Below are the density, onset of strong absorption, volume per atom and band gap of 13 crystals of three elements. All values were calculated with r2SCAN+D3(BJ) in VASP 6.6.1.

```
crystal          density (g/cm³)  onset of absorption above 10 per μm (eV)  volume per atom (Å³)  band gap (eV)
Hg4Se3S (Cc)                 8.4                                     2.363                26.586          1.392
Hg4Se3S (P-1)                8.3                                     2.586                26.776          1.305
Hg4Se3S (Pm)                 8.3                                     2.555                26.786          1.241
Hg4Se3S (Cm)                 8.3                                     2.560                26.812          1.256
Bi2TeSe2 (R-3m)              7.6                                     1.470                30.830          0.994
SiSbTe3 (R-3)                5.5                                     1.382                32.349          0.739
NbInF8 (Amm2)                4.9                                     5.509                12.228          4.741
Zr2PtS6 (P-31m)              4.8                                     1.718                21.847          1.474
CdCN2 (R-3m)                 4.8                                     4.411                13.161          2.810
Mg2ZnAs2 (P3m1)              4.5                                     2.318                19.514          0.966
ZnCN2 (R-3m)                 4.2                                     4.482                10.502          2.501
ScNbF8 (Amm2)                4.1                                     5.513                11.694          4.641
SiSbS3 (R-3)                 3.5                                     2.126                23.185          1.053
```

The onset of strong absorption ranges from 1.382 eV for SiSbTe3 to 5.513 eV for ScNbF8. As a tendency, the onset of strong absorption increases with the band gap, so crystals with a larger band gap mostly show a higher onset of strong absorption. The tendency does not hold for Zr2PtS6 and Hg4Se3S (Pm). Although the band gap of Zr2PtS6 is larger (1.474 eV against 1.241 eV), its onset of strong absorption is lower (1.718 eV against 2.555 eV). Hg4Se3S (Cc) and Hg4Se3S (Cm) form another exception: Hg4Se3S (Cc) has the larger band gap (1.392 eV against 1.256 eV), but its onset of strong absorption of 2.363 eV is lower than the 2.560 eV of Hg4Se3S (Cm). On average, the onset of strong absorption is 2.318 eV for the 6 crystals that contain sulfur and 3.584 eV for the rest.